**Screening of crystals that contain magnesium: mean nearest-neighbour distance and density**

Listed below are the mean nearest-neighbour distance and density of 18 crystals that contain magnesium, as obtained from calculations at the EAM level with LAMMPS 22 Jul 2025. The mean atomic mass is determined by the formula of each crystal and is therefore independent of the calculations.

```
crystal	mean atomic mass (u)	mean nearest-neighbour distance (Å)	density (g/cm³)
MgAl (P2/m)	25.6	2.935	2.22
MgAl2 (Cmcm)	26.1	2.932	2.34
MgAl2 (Cmmm)	26.1	2.916	2.37
MgAl2 (I4/mmm)	26.1	2.888	2.40
Mg7Zr (Fm-3m)	32.7	3.140	2.48
MgTi (P4/mmm)	36.1	2.886	3.06
Mg7Ta (Fm-3m)	43.9	3.139	3.33
Mg5Au (R32)	53.1	3.099	4.15
Mg5Pb (R32)	54.8	3.204	3.85
Mg5Pb (P-62m)	54.8	3.206	3.85
MgZr (R-3m)	57.8	3.068	4.41
MgAg2 (Cmcm)	80.0	2.929	7.11
Mg2Pb (CdI2 type)	85.3	3.232	5.59
MgAg3 (P6_3/mmc)	87.0	2.912	7.90
MgAg6 (I4/mmm)	95.9	2.886	8.95
MgAu (CsCl type)	110.6	2.916	9.63
MgPb (C2/m)	115.8	3.244	7.43
MgAu2 (cubic Laves)	139.4	2.864	12.36
```

MgPb shows the largest mean nearest-neighbour distance in the set, 3.244 Å, while the smallest mean nearest-neighbour distance, 2.864 Å, is found for MgAu2. The data do not indicate a systematic dependence of the density on the mean nearest-neighbour distance. For MgAl the mean nearest-neighbour distance is 2.935 Å, for MgAg2 it is 2.929 Å, practically the same. Their density, however, is 2.22 g/cm³ and 7.11 g/cm³ respectively.